This table holds calculated values of the density and volume per atom for 6 crystals of the CsCl type that contain magnesium, obtained with MS2 in GPAW. The column for mean atomic mass comes from the formula alone and not from the calculations.

| crystal | density (g/cm³) | mean atomic mass (u) | volume per atom (Å³) |
|---|---|---|---|
| LiMg | 1.300 | 15.6 | 19.95 |
| MgRh | 7.120 | 63.6 | 14.83 |
| MgPd | 6.925 | 65.4 | 15.67 |
| MgAg | 6.147 | 66.1 | 17.85 |
| LaMg | 4.431 | 81.6 | 30.58 |
| MgAu | 10.598 | 110.6 | 17.33 |

The volume per atom and the density largely run against each other: a larger volume per atom usually comes with a lower density. An exception is LaMg: its volume per atom of 30.58 Å³ is larger than that of LiMg (19.95 Å³), while its density of 4.431 g/cm³ is higher than that of LiMg (1.300 g/cm³). Although the atoms of LaMg take up more room than those of LiMg, LaMg has the higher density. The mean atomic mass explains this: 81.6 u for LaMg against 15.6 u for LiMg. The volume per atom is largest for LaMg, at 30.58 Å³, and smallest for MgRh, at 14.83 Å³.